# Calculated longitudinal speed of sound, minimum optical phonon frequency, density and mean nearest-neighbour distance of crystals that contain molybdenum

Below are 15 crystals that contain molybdenum. Their longitudinal speed of sound, minimum optical phonon frequency, density and mean nearest-neighbour distance were calculated using PET-OMAD-S as implemented in UPET.

```
crystal	longitudinal speed of sound (km/s)	min. optical phonon at Γ (cm⁻¹)	density (g/cm³)	mean nearest-neighbour distance (Å)
ReMoO6 (P4mm)	7.94	48.72	5.861	1.857
Zr2WMoN4 (Cm)	7.13	141.33	9.835	2.189
IrMoO5 (Amm2)	6.75	86.65	6.751	1.881
AlMo3C2 (P6_3/mmc)	6.71	55.42	7.747	2.217
ZrTiMo2Si8 (Pm)	6.69	108.07	5.346	2.505
MoTe3O12 (R-3)	6.26	92.42	5.441	1.945
Rh5Mo (P-62m)	6.22	163.55	12.370	2.661
TaMoN2 (P4/mmm)	6.06	-341.95	12.391	2.168
TaWMoP3 (P-6)	5.93	143.33	10.519	2.458
HfAg2MoO6 (R-3)	5.72	45.90	8.146	2.018
HfMoCO (P3m1)	5.65	133.29	11.268	2.202
Ta3MoS6 (R3)	5.59	106.61	8.121	2.423
TaWMo2 (Heusler)	5.09	161.01	14.558	2.742
HfMoSi (P3m1)	4.53	123.61	9.642	2.517
TiTa4Mo5 (P4/mmm)	4.47	33.07	12.889	2.752
```

The longitudinal speed of sound ranges from 4.47 km/s for TiTa4Mo5 to 7.94 km/s for ReMoO6. On the whole, the mean nearest-neighbour distance is smaller where the longitudinal speed of sound is higher. Not every pair fits. ZrTiMo2Si8 has a longitudinal speed of sound of 6.69 km/s and HfAg2MoO6 one of 5.72 km/s, yet the mean nearest-neighbour distance of ZrTiMo2Si8 (2.505 Å) is larger than that of HfAg2MoO6 (2.018 Å). The tendency also fails for Rh5Mo and HfMoCO, where Rh5Mo has the higher longitudinal speed of sound, at 6.22 km/s against 5.65 km/s, while its mean nearest-neighbour distance of 2.661 Å is larger than the 2.202 Å of HfMoCO. Of the crystals listed, 3 contain hafnium. Their mean longitudinal speed of sound is 5.30 km/s, compared with 6.24 km/s for the rest. The phonon frequencies below give imaginary modes as negative values. Such a mode means the structure cannot be stable in this form. Whether each of these crystals can actually be made is not something these calculations show. Some exist only on paper.